Here we have 9 point defects in crystals that contain copper, and the table gives their density of states near the Fermi level and maximum atomic spin moment as we calculate them with PBEsol in the unnamed plane-wave code.

| crystal | crystal structure | defect | DOS within 0.4 eV of the Fermi level (states/eV per atom) | max. spin moment of an atom (μB) |
|---|---|---|---|---|
| NiCu | R-3m | B interstitial, cell of 33 atoms | 0.797 | 0.1 |
| Al2CuO4 | spinel | F-doped, cell of 28 atoms | 0.449 | 0.6 |
| La2CoCuO6 | R-3 | O interstitial, cell of 41 atoms | 0.532 | 0.9 |
| Co3CuN | Pm-3m | C-doped, cell of 40 atoms | 1.112 | 1.3 |
| AlCoNiCu | I-4m2 | Co-on-Al antisite, cell of 32 atoms | 1.069 | 1.6 |
| Cr2CuS4 | spinel | O interstitial, cell of 29 atoms | 0.381 | 2.4 |
| Cu3Sn | P6_3/mmc | 8.33% Mn | 0.327 | 3.2 |
| NiCu3Pt | R3m | 8.33% Mn | 0.798 | 3.5 |
| MnCuSb | half-Heusler | As-doped, cell of 24 atoms | 0.528 | 3.8 |

Of all these crystals, Cu3Sn with 8.33% Mn shows the lowest density of states near the Fermi level at 0.327 states/eV per atom, while C-doped Co3CuN reaches 1.112 states/eV per atom, the highest density of states near the Fermi level here. Maximum atomic spin moment goes up and down with no clear relation to density of states near the Fermi level in these crystals. We get a mean density of states near the Fermi level of 0.904 states/eV per atom for the 3 crystals that contain cobalt and 0.547 states/eV per atom for all the others.